For 12 crystals that contain gold, density of states near the Fermi level and Fermi velocity were calculated with revPBE using Elk. The results are tabulated below. All structures had been relaxed with PBEsol before these calculations. The mean atomic mass is derived from the formula rather than computed.

```
crystal     structure  DOS within 0.2 eV of the Fermi level (states/eV per atom)  mean atomic mass (u)  mean Fermi velocity (×10⁵ m/s)
Al2Au    antifluorite                                                       0.30                 83.64                           10.93
Cu3Au      Cu3Au type                                                       0.29                 96.90                            8.55
MgAu        NiAs type                                                       0.29                110.64                           10.28
TiAu           P4/nmm                                                       0.52                122.42                            4.25
AuPd3      Cu3Au type                                                       1.23                129.06                            2.98
AuPd             R-3m                                                       0.63                151.69                            5.22
AuSn        NiAs type                                                       0.32                157.84                           11.41
AuPt3      Cu3Au type                                                       1.02                195.55                            4.12
AuPt             R-3m                                                       0.57                196.03                            6.44
AuPt          WC type                                                       0.50                196.03                            7.38
AuPt        CsCl type                                                       0.71                196.03                            4.84
AuHg        NiAs type                                                       0.24                198.78                           11.66
```

The density of states near the Fermi level is highest for AuPd3, at 1.23 states/eV per atom, and lowest for AuHg, at 0.24 states/eV per atom. The density of states near the Fermi level and the Fermi velocity largely run against each other: a higher density of states near the Fermi level usually comes with a lower Fermi velocity. One exception is AuSn compared with Cu3Au: its density of states near the Fermi level is higher (0.32 states/eV per atom against 0.29 states/eV per atom), but its Fermi velocity is higher (11.41 ×10⁵ m/s against 8.55 ×10⁵ m/s). A further deviation concerns AuPd and TiAu. Although AuPd has the higher density of states near the Fermi level (0.63 states/eV per atom, compared with 0.52 states/eV per atom for TiAu), its Fermi velocity is higher, at 5.22 ×10⁵ m/s compared with 4.25 ×10⁵ m/s for TiAu.